Properties of crystals that contain lanthanum: minimum direct gap and effective electron mass

Using VASP, the minimum direct gap and effective electron mass of 11 crystals that contain lanthanum were calculated with PBEsol. The results are tabulated below.

```
crystal,structure,minimum direct gap (eV),electron mass (mₑ)
LaSc5GaN7,Cm,0.80,0.3
CsLaSn2O6,I-42m,1.02,0.3
KLaMg2O4,P4/mmm,1.20,0.3
LaSc4InN6,C2/m,1.39,0.4
RbLaTa2O7,P4/mmm,2.29,0.5
BaLa2ZrO6,P2_1/c,2.38,0.6
LaSc2InO6,R3,3.16,0.6
La2Si3N4O3,P-42_1m,3.26,0.9
La2Br3F3,P-6,3.62,1.4
La2AlGaO6,I4/m,3.62,0.6
K3LaBr6,Fm-3m,3.77,0.4
```

In general, the minimum direct gap is larger where the effective electron mass is larger. An exception is seen for BaLa2ZrO6 and K3LaBr6: BaLa2ZrO6 has the larger effective electron mass of the two (0.6 mₑ against 0.4 mₑ), yet its minimum direct gap is smaller (2.38 eV against 3.77 eV). K3LaBr6 shows the largest minimum direct gap of the table and LaSc5GaN7 the smallest.